We calculate the net spin moment per atom, mean nearest-neighbour distance and electron affinity of 7 films that contain oxygen with PBEsol in the unnamed code, and the table below gives the results.

```
crystal        crystal structure                    film  net moment per atom (μB)  mean nearest-neighbour distance (Å)  electron affinity (eV)
K4IrO4(100)                 I4/m                  15.6 Å                       0.3                                 2.22                   1.388
Li2VAlO4(100)                  –  10 Å, V at the surface                       0.2                                 1.85                   2.415
LuCrO3(100)                 Pnma                   5.5 Å                       0.6                                 1.94                   3.574
NiMoO4(110)                 Cmcm                  14.1 Å                       0.3                                 1.79                   4.499
Mn2As2O7(110)               C2/m                   5.2 Å                       0.9                                 1.76                   4.661
TiCrO4(100)               Pmn2_1                   4.4 Å                       0.3                                 1.74                   4.846
V2CuO6(100)                  P-1                  10.4 Å                       0.1                                 1.71                   6.264
```

Crystals with a larger electron affinity mostly have a smaller mean nearest-neighbour distance. The tendency does not hold for LuCrO3(100) and Li2VAlO4(100). Although LuCrO3(100) has the larger electron affinity of the two, 3.574 eV against 2.415 eV, its mean nearest-neighbour distance of 1.94 Å is larger than the 1.85 Å of Li2VAlO4(100).